## Shear modulus and mean nearest-neighbour distance for a set of crystals of space group Pm-3m

Below are calculated values of the shear modulus and mean nearest-neighbour distance for 11 crystals of space group Pm-3m. The method is WC, and the program is SIESTA 5.4.2.

```
crystal   shear modulus (GPa)  mean nearest-neighbour distance (Å)
Sn                      14.19                                 3.05
Pb4SeS3                 32.78                                 3.00
Na3SI                   12.39                                 2.86
Mg3SnSe4                37.17                                 2.83
Sr3SnO                  40.89                                 2.76
As                      41.41                                 2.73
LaSc3B                  33.16                                 2.60
Li8Se3S                 26.46                                 2.54
YIn3N4                 103.69                                 2.37
Sc3TiN4                184.21                                 2.20
Ti3NbN4                202.17                                 2.14
```

- The mean nearest-neighbour distance ranges from 2.14 Å for Ti3NbN4 to 3.05 Å for Sn.
- In most cases, a larger mean nearest-neighbour distance goes with a lower shear modulus.
- Mg3SnSe4 and Li8Se3S go against this tendency. The mean nearest-neighbour distance of Mg3SnSe4 is larger, 2.83 Å against 2.54 Å. Yet its shear modulus is higher, 37.17 GPa against 26.46 GPa.